**Distance to the site's neighbours, change in volume per atom and density of states near the Fermi level of point defects in crystals that contain nitrogen**

The following table holds calculated distance to the site's neighbours, change in volume per atom and density of states near the Fermi level for 13 point defects in crystals that contain nitrogen. VASP 6.6.1 was used with PBE for all of them.

| crystal | crystal structure | defect | mean distance to neighbours (Å) | change in volume (%) | DOS within 0.4 eV of the Fermi level (states/eV per atom) |
|---|---|---|---|---|---|
| Hf2TiN3 | Immm | 25% Ta | 2.221 | -1.516 | 0.4 |
| Zr2HfTi2N5 | C2/m | 16.7% Ta | 2.207 | -0.919 | 0.4 |
| Ti3Mo5N8 | Pmm2 | 12.5% H | 2.212 | -0.003 | 0.4 |
| Zr3VN4 | Pm-3m | Mo-doped, cell of 32 atoms | 2.322 | 0.121 | 0.4 |
| TiMo3CN3 | P3m1 | 8.33% W | 2.126 | 0.161 | 0.5 |
| Hf3Ti2N5 | R-3m | 16.7% Zr | 2.285 | 0.388 | 0.4 |
| V2CN | P4/mmm | B-doped, cell of 32 atoms | 2.117 | 0.494 | 0.7 |
| NbCrN | P4/nmm | 25% Cu, −1.2% biaxial strain in the (001) plane | 2.218 | 1.141 | 0.5 |
| MoN | P6_3/mmc | 25% O | 2.304 | 1.761 | 0.6 |
| TaNb4CN4 | P-6m2 | S-doped, cell of 40 atoms | 2.361 | 2.155 | 0.3 |
| Hf2NbN3 | P-3m1 | Sb-doped, cell of 24 atoms | 2.312 | 3.060 | 0.3 |
| WMoN2 | Pmm2 | 12.5% Sb | 2.406 | 3.487 | 0.5 |
| W4MoN5 | Amm2 | 10% S | 2.572 | 8.377 | 0.5 |

As a rule, a larger change in volume per atom goes with a larger distance to the site's neighbours in this table. An exception is B-doped V2CN. Its change in volume per atom of 0.494 % is larger than the -1.516 % of Hf2TiN3 with 25% Ta. Its distance to the site's neighbours of 2.117 Å is smaller than the 2.221 Å of Hf2TiN3 with 25% Ta. Compare NbCrN with 25% Cu with Mo-doped Zr3VN4. The change in volume per atom is 1.141 % for NbCrN with 25% Cu and 0.121 % for Mo-doped Zr3VN4. NbCrN with 25% Cu thus has the larger change in volume per atom. Its distance to the site's neighbours is nevertheless smaller, with 2.218 Å versus 2.322 Å. This is another exception. No crystal in the table has a change in volume per atom above that of W4MoN5 with 10% S, which is 8.377 %. No crystal has one below that of Hf2TiN3 with 25% Ta, which is -1.516 %.